The following table presents the distance to the site's neighbours, maximum gap near the Fermi level and change in volume per atom of 12 point defects in crystals that contain selenium, as calculated with PBE+D3(BJ) using the unnamed plane-wave code.

\begin{tabular}{lrrrrr}
\hline
crystal & crystal structure & defect & mean distance to neighbours (Å) & max. gap near the Fermi level (eV) & change in volume (\%) \\
\hline
Sb4Te3Se3 & Pm & Si-doped, cell of 40 atoms & 2.829 & 0.241 & -1.4 \\
InSe & P6\_3/mmc & I-doped, cell of 32 atoms & 2.977 & 0.327 & 1.5 \\
Mo4Se3S5 & P3m1 & As-doped, cell of 36 atoms & 2.533 & 0.382 & -0.6 \\
Ga3InSe4 & P3m1 & Cd-doped, cell of 32 atoms & 2.615 & 0.422 & -1.2 \\
Hf2SeS3 & P3m1 & Lu-doped, cell of 24 atoms & 2.626 & 0.458 & -0.2 \\
Al8Se7S & Cm & Pb-doped, cell of 32 atoms & 2.781 & 0.463 & 1.2 \\
ScSbTeSe2 & R3m & Br-doped, cell of 35 atoms & 2.761 & 0.489 & -0.5 \\
Mo3TeSeS4 & Cm & P-doped, cell of 45 atoms & 2.412 & 0.565 & -1.0 \\
WMoSe2S2 & P3m1 & Te-doped, cell of 48 atoms & 2.694 & 0.664 & 0.8 \\
AgBiP2Se6 & R-3 & As-doped, cell of 40 atoms & 2.289 & 0.680 & -0.4 \\
Mo4Se5S3 & Cm & W-doped, cell of 24 atoms & 2.502 & 0.750 & 0.1 \\
W3Se2S4 & Cm & 12.5\% Cl & 2.496 & 0.838 & 0.2 \\
\hline
\end{tabular}

The table shows a tendency for the maximum gap near the Fermi level to decrease as the distance to the site's neighbours increases, such that crystals with a larger distance to the site's neighbours mostly have a smaller maximum gap near the Fermi level. One deviation concerns Br-doped ScSbTeSe2 and As-doped Mo4Se3S5. The distance to the site's neighbours is larger for Br-doped ScSbTeSe2, at 2.761 Å against 2.533 Å, but the maximum gap near the Fermi level of Br-doped ScSbTeSe2, 0.489 eV, is larger than that of As-doped Mo4Se3S5, 0.382 eV. A further exception is found for Pb-doped Al8Se7S and Cd-doped Ga3InSe4: Pb-doped Al8Se7S has the larger distance to the site's neighbours of the two (2.781 Å against 2.615 Å), yet its maximum gap near the Fermi level of 0.463 eV is larger than that of Cd-doped Ga3InSe4 (0.422 eV). The values of the distance to the site's neighbours span the interval between 2.289 Å, found for As-doped AgBiP2Se6, and 2.977 Å, found for I-doped InSe.